For 6 point defects in crystals that contain cadmium, maximum shift of a host atom and maximum gap near the Fermi level were calculated with PBE, using CP2K. The results are tabulated below.

| crystal | crystal structure | defect | max. shift of a host atom (Å) | max. gap near the Fermi level (eV) |
|---|---|---|---|---|
| CdPtF6 | R-3 | Pt interstitial, cell of 33 atoms | 1.59 | 1.068 |
| Cs2CdHgF6 | Fm-3m | F vacancy, cell of 29 atoms | 0.31 | 1.207 |
| ZnCdTe2 | P3m1 | Cd vacancy, cell of 35 atoms | 0.29 | 0.675 |
| Mg3CdTe4 | P-43m | Cd interstitial, cell of 33 atoms | 0.20 | 0.778 |
| ZnCd2Se2S | Imm2 | Se-on-S antisite, cell of 30 atoms | 0.12 | 0.656 |
| CdF2 | fluorite | F interstitial, cell of 25 atoms | 0.10 | 2.733 |

The table gives no clear connection between maximum gap near the Fermi level and maximum shift of a host atom. The F interstitial in CdF2 has the largest maximum gap near the Fermi level, 2.733 eV. The Se-on-S antisite in ZnCd2Se2S has the smallest, 0.656 eV.